### Niobium-doped crystals compared by density of states near the Fermi level and substitution energy

Using LDA in VASP, we obtained the density of states near the Fermi level and substitution energy of 7 niobium-doped crystals. The table shows them.

| crystal | crystal structure | defect | DOS within 0.4 eV of the Fermi level (states/eV per atom) | substitution energy (eV) |
|---|---|---|---|---|
| ZrCo2 | cubic Laves | Nb-doped, cell of 24 atoms | 1.216 | 0.6 |
| VO2 | P4_2/mnm | Nb-doped, cell of 24 atoms | 0.623 | −1.0 |
| TiTa3C3 | R3m | Nb-doped, cell of 28 atoms | 0.429 | 0.0 |
| TaVC2 | R-3m | Nb-doped, cell of 28 atoms | 0.418 | 0.1 |
| ZrTiN2 | R-3m | Nb-doped, cell of 28 atoms | 0.384 | 1.2 |
| MoN | P6_3/mmc | Nb-doped, cell of 32 atoms | 0.372 | −1.6 |
| Ti5Al2C3 | R-3m | Nb-doped, cell of 40 atoms | 0.356 | 0.2 |

No clear trend connects the substitution energy with the density of states near the Fermi level in this set. The density of states near the Fermi level is highest for Nb-doped ZrCo2, at 1.216 states/eV per atom, and lowest for Nb-doped Ti5Al2C3, at 0.356 states/eV per atom. For the 3 crystals that contain titanium, the density of states near the Fermi level averages 0.390 states/eV per atom. The remaining crystals average 0.657 states/eV per atom.

The defects are neutral, and their energies are given for exchange of atoms with the pure elements.